Calculated mean nearest-neighbour distance, minimum optical phonon frequency and elastic constant C13 of crystals that contain magnesium

Calculated mean nearest-neighbour distance, minimum optical phonon frequency and elastic constant C13 for 15 crystals that contain magnesium. Method: PBEsol. Code: unnamed code.

```
crystal             mean nearest-neighbour distance (Å)  min. optical phonon at Γ (cm⁻¹)  C13 (GPa)
MgCoNi2C (P4/mmm)                                2.0233                            135.0        108
Mg2ZrTiO6 (P4/mmm)                               2.1006                           -302.1         91
MgGeO3 (R-3)                                     1.9029                            197.1         83
Mg2GaAgS4 (I-42m)                                2.3516                             60.4         56
MgSiAs2 (I-42d)                                  2.4214                             71.3         53
Mg2Zn2TeS3 (P3m1)                                2.4189                             35.2         38
Mg6Se5S (R3)                                     2.5199                             56.9         36
SrMg2Si2 (P-3m1)                                 2.7974                            124.8         35
Mg2Be2TeSe3 (R3m)                                2.3735                             33.7         32
Mg2Zn5Te6S (R3m)                                 2.5920                             19.3         29
Mg2BeCd2Te5 (R3m)                                2.6815                             20.2         29
Mg3Te2Se (P3m1)                                  2.6757                             22.9         27
MgHgTe2 (P3m1)                                   2.7988                             25.6         26
BaMgGa (P4/nmm)                                  3.0724                             67.4         18
Mg4As2Te (P-6m2)                                 2.5831                           -128.9         15
```

Crystals with a larger mean nearest-neighbour distance mostly have a lower elastic constant C13. Not without exceptions. SrMg2Si2 and Mg4As2Te go against this. Mean nearest-neighbour distance: 2.7974 Å for SrMg2Si2, 2.5831 Å for Mg4As2Te. Elastic constant C13: 35 GPa for SrMg2Si2, 15 GPa for Mg4As2Te. So SrMg2Si2 has the larger mean nearest-neighbour distance but the higher elastic constant C13. MgCoNi2C has the highest elastic constant C13 in the table, 108 GPa. Mg4As2Te has the lowest, 15 GPa. Split the table. The 7 crystals that contain tellurium have a mean elastic constant C13 of 28 GPa. The remaining ones have 60 GPa. Reading the phonon table: negative entries mark imaginary frequencies. Where one appears, the structure is not stable in this form. Some of these crystals exist only on paper. Whether all of them can be made is not shown by these calculations.